**Computed shear modulus, density and mean nearest-neighbour distance of crystals that contain arsenic**

MACE-MPA-0 calculations in MACE 0.3.16 supplied the shear modulus, density and mean nearest-neighbour distance of the 14 crystals that contain arsenic in the following table. Unlike the other quantities, the mean atomic mass requires no calculation beyond the formula.

| crystal | structure | shear modulus (GPa) | density (g/cm³) | mean atomic mass (u) | mean nearest-neighbour distance (Å) |
|---|---|---|---|---|---|
| Al6Sb5As | Cm | 26 | 4.08 | 70 | 2.62 |
| Sc2Ga2As3N | I4/mmm | 44 | 5.36 | 59 | 2.36 |
| Al4Sb2AsP | Ama2 | 32 | 3.73 | 57 | 2.46 |
| AlB3Sb2As2 | Pm | 36 | 5.07 | 57 | 2.22 |
| Sr2Mg3As2O2 | I4/mmm | 48 | 4.27 | 48 | 2.46 |
| Ga7BiAs3N3 | R3m | 17 | 5.80 | 69 | 2.19 |
| Al2In2As3P | Amm2 | 27 | 4.38 | 67 | 2.49 |
| Ga2InAs2P | I-4m2 | 31 | 4.90 | 73 | 2.48 |
| GaTlAsP | Ima2 | 20 | 6.15 | 95 | 2.49 |
| Cd6Sb3As | R-3m | 5 | 6.02 | 111 | 2.84 |
| Cd2Ag2AsPO8 | Amm2 | 23 | 5.85 | 48 | 1.83 |
| Li4Zn4AsP3 | P-43m | 42 | 3.87 | 38 | 2.51 |
| Ca4AsPO | I4mm | 38 | 2.94 | 40 | 2.57 |
| Al4Ga2SbAs4P | C222 | 35 | 4.06 | 58 | 2.46 |

Sorting the table by shear modulus shows the mean atomic mass decreasing for the most part. An exception is Sc2Ga2As3N: its shear modulus is higher than that of Cd2Ag2AsPO8 (44 GPa against 23 GPa), yet its mean atomic mass is higher (59 u against 48 u). The shear modulus ranges from 5 GPa for Cd6Sb3As to 48 GPa for Sr2Mg3As2O2.